Density of states near the Fermi level and substitution energy across arsenic-doped crystals

This table covers 19 arsenic-doped crystals. It shows density of states near the Fermi level and substitution energy. These were computed with PBE+D3(BJ), using GPAW.

| crystal | crystal structure | defect | DOS within 0.4 eV of the Fermi level (states/eV per atom) | substitution energy (eV) |
|---|---|---|---|---|
| NbSeS | P-3m1 | As-doped, cell of 24 atoms | 0.72 | 1.694 |
| Nb2SeS3 | P3m1 | As-doped, cell of 24 atoms | 0.70 | 1.497 |
| TaNbTe2Se2 | P-6m2 | As-doped, cell of 24 atoms | 0.70 | 1.471 |
| TaSe2 | P6_3/mmc | As-doped, cell of 24 atoms | 0.66 | 1.659 |
| VSe2 | CdI2 type | As-doped, cell of 27 atoms | 0.65 | 0.971 |
| HfTaSe4 | P-6m2 | As-doped, cell of 24 atoms | 0.53 | 2.084 |
| Nb2W2Se7S | Pm | As-doped, cell of 24 atoms | 0.43 | 1.625 |
| NbMoSe3S | P3m1 | As-doped, cell of 36 atoms | 0.40 | 2.183 |
| TaPtSeS3 | P3m1 | As-doped, cell of 24 atoms | 0.38 | 0.866 |
| TaMoSe2S2 | P3m1 | As-doped, cell of 24 atoms | 0.38 | 2.308 |
| MoSnS4 | Pmmn | As-doped, cell of 24 atoms | 0.37 | 1.204 |
| PtTe2 | CdI2 type | As-doped, cell of 27 atoms | 0.36 | 0.269 |
| Ti2WMoS8 | P3m1 | As-doped, cell of 36 atoms | 0.33 | 2.087 |
| Pt4Te3Se5 | P3m1 | As-doped, cell of 36 atoms | 0.33 | 0.227 |
| TiMoS4 | P-6m2 | As-doped, cell of 24 atoms | 0.33 | 2.209 |
| TiSnSe4 | P2/m | As-doped, cell of 24 atoms | 0.32 | 1.084 |
| MoSnSe4 | P-6m2 | As-doped, cell of 24 atoms | 0.31 | 0.918 |
| ReMo3S8 | Pmm2 | As-doped, cell of 24 atoms | 0.29 | 1.440 |
| TaMo3S8 | P-6m2 | As-doped, cell of 36 atoms | 0.27 | 1.940 |

There is no clear link between substitution energy and density of states near the Fermi level in these data. Compare As-doped HfTaSe4 and As-doped Ti2WMoS8. The substitution energy is almost equal (2.084 eV, 2.087 eV). The density of states near the Fermi level is not (0.53 states/eV per atom, 0.33 states/eV per atom). As-doped TaMoSe2S2 has the highest substitution energy, at 2.308 eV. As-doped Pt4Te3Se5 has the lowest, at 0.227 eV.

Two conventions apply. The defects are neutral, and atoms are exchanged with the pure elements.